The density of states near the Fermi level, formation energy, volume per atom and density of 13 crystals of two elements were computed at the TPSS level with VASP 6.6.1. The table below gives the results.

```
crystal    structure  DOS within 0.2 eV of the Fermi level (states/eV per atom)  formation energy (eV/atom)  volume per atom (Å³)  density (g/cm³)
BiSb     zinc blende                                                      0.484                       0.289                45.191              6.1
WSe3       ReO3 type                                                      0.720                       0.247                30.011              5.8
WS3        ReO3 type                                                      0.644                       0.058                25.595              4.5
Hf2Cd         I4/mmm                                                      0.655                      -0.093                21.337             12.2
Hf3Pt          Pm-3n                                                      1.109                      -0.527                19.302             15.7
Ge3C           P-3m1                                                      0.127                       0.517                18.180              5.2
HfV2     cubic Laves                                                      2.207                       0.035                15.854              9.8
PtW3           Pm-3n                                                      0.892                       0.009                15.546             19.9
HfN         wurtzite                                                      0.694                      -1.298                14.743             10.8
PtRu2          P-62m                                                      1.176                       0.064                14.115             15.6
TiN         P6_3/mmc                                                      0.506                      -1.654                11.275              4.6
MoO2        P4_2/mnm                                                      0.315                      -1.858                11.107              6.4
YC6            Pm-3m                                                      0.302                       1.967                 9.798              3.9
```

HfV2 had the highest density of states near the Fermi level, at 2.207 states/eV per atom, and Ge3C the lowest, at 0.127 states/eV per atom. A higher density tended to go with a higher density of states near the Fermi level. PtW3 (density 19.9 g/cm³, density of states near the Fermi level 0.892 states/eV per atom) and HfV2 (density 9.8 g/cm³, density of states near the Fermi level 2.207 states/eV per atom) did not fit: the crystal with the higher density had the lower density of states near the Fermi level. Averaged over the 4 crystals that contain hafnium, the density of states near the Fermi level was 1.166 states/eV per atom, against 0.574 states/eV per atom for the rest.